### Calculated volume per atom and Young's modulus for crystals of space group Pm-3m

Below you will find volume per atom and Young's modulus of 9 crystals of space group Pm-3m. The numbers come from MACE-MPA-0 calculations run in MACE.

| crystal | volume per atom (Å³) | Young's modulus (GPa) |
|---|---|---|
| Li4IBr3 | 22.8 | 34.13 |
| Y3BiSe4 | 25.5 | 38.12 |
| Li8SeS3 | 16.3 | 70.20 |
| Cd4SO3 | 15.3 | 109.75 |
| MnCd3O4 | 13.2 | 124.27 |
| Ni3HgC | 11.5 | 168.64 |
| Sc3GaN | 16.8 | 213.17 |
| Hf3TiC4 | 12.1 | 475.51 |
| Hf3WC4 | 11.9 | 525.07 |

Sorting by volume per atom mostly sorts by Young's modulus in reverse: crystals with a larger volume per atom generally show a lower Young's modulus. The trend breaks for Sc3GaN and Cd4SO3. With 16.8 Å³ against 15.3 Å³, the volume per atom of Sc3GaN is larger, while its Young's modulus of 213.17 GPa is higher than the 109.75 GPa of Cd4SO3. The largest volume per atom in the table belongs to Y3BiSe4, at 25.5 Å³, and the smallest to Ni3HgC, at 11.5 Å³.